### Computed band gap and volume per atom for a set of crystals that contain germanium

Listed below are 14 crystals that contain germanium together with their band gap and volume per atom, as calculated with PBEsol in VASP 6.6.1. It should be kept in mind that the mean atomic mass follows from the formula alone and is not a computed result. As a rule, the band gaps from PBEsol fall below those found in measurements.

```json
[
  {"crystal": "Pd4GeSn (P-6m2)", "band gap (eV)": 0.00, "volume per atom (Å³)": 15.6, "mean atomic mass (u)": 103},
  {"crystal": "Hf2SiGe3N8 (R-3m)", "band gap (eV)": 2.12, "volume per atom (Å³)": 10.8, "mean atomic mass (u)": 51},
  {"crystal": "HfTiGe2O6 (I4mm)", "band gap (eV)": 1.49, "volume per atom (Å³)": 12.8, "mean atomic mass (u)": 47},
  {"crystal": "Sr3GeTe (P3m1)", "band gap (eV)": 0.39, "volume per atom (Å³)": 35.3, "mean atomic mass (u)": 93},
  {"crystal": "HgGeTeSe (P4/mmm)", "band gap (eV)": 0.00, "volume per atom (Å³)": 24.6, "mean atomic mass (u)": 120},
  {"crystal": "GeO2 (I4/mmm)", "band gap (eV)": 2.89, "volume per atom (Å³)": 21.3, "mean atomic mass (u)": 35},
  {"crystal": "NbGe2B (R3m)", "band gap (eV)": 0.00, "volume per atom (Å³)": 15.0, "mean atomic mass (u)": 62},
  {"crystal": "Ta2GeSnO8 (P-4m2)", "band gap (eV)": 0.17, "volume per atom (Å³)": 10.8, "mean atomic mass (u)": 57},
  {"crystal": "Zr2HfGeS8 (Pmm2)", "band gap (eV)": 0.00, "volume per atom (Å³)": 19.5, "mean atomic mass (u)": 58},
  {"crystal": "GeSnO4 (P312)", "band gap (eV)": 2.44, "volume per atom (Å³)": 20.5, "mean atomic mass (u)": 43},
  {"crystal": "PdPtSiGe (P2_1/m)", "band gap (eV)": 0.00, "volume per atom (Å³)": 15.4, "mean atomic mass (u)": 101},
  {"crystal": "ScNbGe2O8 (I-4)", "band gap (eV)": 2.96, "volume per atom (Å³)": 10.0, "mean atomic mass (u)": 34},
  {"crystal": "KGaGeO4 (P6_3)", "band gap (eV)": 3.18, "volume per atom (Å³)": 15.8, "mean atomic mass (u)": 35},
  {"crystal": "Fe6Ge2C (P-62m)", "band gap (eV)": 0.00, "volume per atom (Å³)": 10.8, "mean atomic mass (u)": 55}
]
```

For the 6 crystals that contain oxygen, the band gap averages 2.19 eV. The other crystals in the table average 0.31 eV. The band gap and the mean atomic mass broadly run against each other: where the band gap is larger, the mean atomic mass is usually lower. A counterexample is provided by Sr3GeTe and Fe6Ge2C. With a band gap of 0.39 eV, Sr3GeTe lies above Fe6Ge2C at 0.00 eV, but its mean atomic mass, at 93 u, is higher than the 55 u found for Fe6Ge2C.